Table of crystals of space group Cmmm with their bulk modulus and longitudinal speed of sound

Here we compare 7 crystals of space group Cmmm by their bulk modulus and longitudinal speed of sound. All values come from calculations with PET-MAD-S 1.6 in UPET 0.3.1.

| crystal | bulk modulus (GPa) | longitudinal speed of sound (km/s) |
|---|---|---|
| Sc2InF9 | 96.2 | 6.957 |
| LaWB4 | 182.6 | 6.665 |
| Al7Ag | 90.9 | 6.156 |
| W4C3 | 354.3 | 6.014 |
| Y2PF3 | 63.7 | 5.707 |
| NbMo | 145.0 | 4.857 |
| TaW | 190.7 | 3.980 |

The longitudinal speed of sound does not follow the bulk modulus in any clear way here. The lowest bulk modulus belongs to Y2PF3 (63.7 GPa), the highest bulk modulus to W4C3 (354.3 GPa). If we average over the 3 crystals that contain tungsten, we obtain a bulk modulus of 242.5 GPa. The remaining crystals give 99.0 GPa.